Using optB86b-vdW in VASP, we obtained the gap between filled and empty levels and maximum atomic spin moment of 9 point defects in crystals that contain oxygen. The table shows them. Structural relaxation was done separately, with HSE06.

| crystal | crystal structure | defect | gap between filled and empty levels (eV) | max. spin moment of an atom (μB) |
|---|---|---|---|---|
| TiO2 | P4_2/mnm | Cr-doped, cell of 24 atoms | 0.000 | 1.9 |
| Ti3PbO7 | P2_1/m | Ag-doped, cell of 44 atoms | 0.084 | 0.4 |
| Sr2GeO4 | Ama2 | La-doped, cell of 28 atoms | 0.145 | 0.2 |
| HfO2 | P4_2/nmc | Bi-doped, cell of 48 atoms | 0.157 | 0.2 |
| Nb2O5 | C2/c | Ge-doped, cell of 28 atoms | 0.351 | 0.6 |
| La2MgHfO6 | P2_1/c | N-doped, cell of 40 atoms | 0.541 | 0.5 |
| MgGeO3 | R-3 | P-doped, cell of 40 atoms | 0.805 | 0.4 |
| Bi2S3O12 | C2/c | P-doped, cell of 34 atoms | 1.180 | 0.4 |
| SiO2 | P4_12_12 | H-doped, cell of 48 atoms | 1.418 | 0.3 |

Here, knowing the maximum atomic spin moment says little about the gap between filled and empty levels.